This file covers 16 lead-doped crystals. Their change in volume per atom and substitution energy are results of calculations with PBE in VASP, not measured values.

```
crystal         crystal structure                      defect  change in volume (%)  substitution energy (eV)
Cu3BiS3                P2_12_12_1  Pb-doped, cell of 28 atoms                  0.05                    -0.284
Ti2SnC                   P6_3/mmc  Pb-doped, cell of 32 atoms                  0.58                     0.669
Hf3Sb                    P6_3/mmc  Pb-doped, cell of 24 atoms                  0.60                     0.882
SiSn                         P3m1  Pb-doped, cell of 24 atoms                  0.66                     0.501
Ni2CuSn                      Amm2  Pb-doped, cell of 32 atoms                  0.86                     1.162
HfWN2                       P-6m2  Pb-doped, cell of 36 atoms                  1.86                     4.276
InCuO2                   P6_3/mmc  Pb-doped, cell of 32 atoms                  2.60                     1.823
Al3Ag                        C2/m  Pb-doped, cell of 36 atoms                  2.62                     1.132
Mg2CuAgAs2                  P-4m2  Pb-doped, cell of 24 atoms                  2.88                     1.374
ZrHfTi2N4                    Cmmm  Pb-doped, cell of 32 atoms                  3.07                     8.406
Al                       P6_3/mmc  Pb-doped, cell of 36 atoms                  3.11                     1.522
Sc2AlN3                      Immm  Pb-doped, cell of 30 atoms                  3.29                     7.611
Li3PSe4                     I-42m  Pb-doped, cell of 32 atoms                  5.16                     2.677
AlInCdO4                      R3m  Pb-doped, cell of 28 atoms                  5.70                     5.648
TaAlB4                       Pmmm  Pb-doped, cell of 24 atoms                  7.33                     5.594
Ba3Na2SrLi2H12              P-4m2  Pb-doped, cell of 40 atoms                  8.26                     4.252
```

Of the crystals listed, Pb-doped Ba3Na2SrLi2H12 has the largest change in volume per atom (8.26 %) and Pb-doped Cu3BiS3 the smallest (0.05 %). The change in volume per atom and the substitution energy broadly increase together: where the change in volume per atom is larger, the substitution energy is usually higher. Pb-doped Ba3Na2SrLi2H12 and Pb-doped ZrHfTi2N4 run against the tendency: with a change in volume per atom of 8.26 % against 3.07 %, Pb-doped Ba3Na2SrLi2H12 has the larger change in volume per atom, whereas its substitution energy, 4.252 eV against 8.406 eV, is lower. A further exception concerns Pb-doped Al and Pb-doped HfWN2. Pb-doped Al has the larger change in volume per atom (3.11 % against 1.86 %), yet its substitution energy is lower (1.522 eV against 4.276 eV). The mean change in volume per atom is 0.70 % for the 3 crystals that contain tin and 3.58 % for the rest of the table. Pb-doped ZrHfTi2N4 and Pb-doped Al differ little in the change in volume per atom, at 3.07 % and 3.11 %, but their substitution energy, 8.406 eV and 1.522 eV, is distinctly different. Each defect is neutral. The reference for its energy is the exchange of atoms with the pure elements.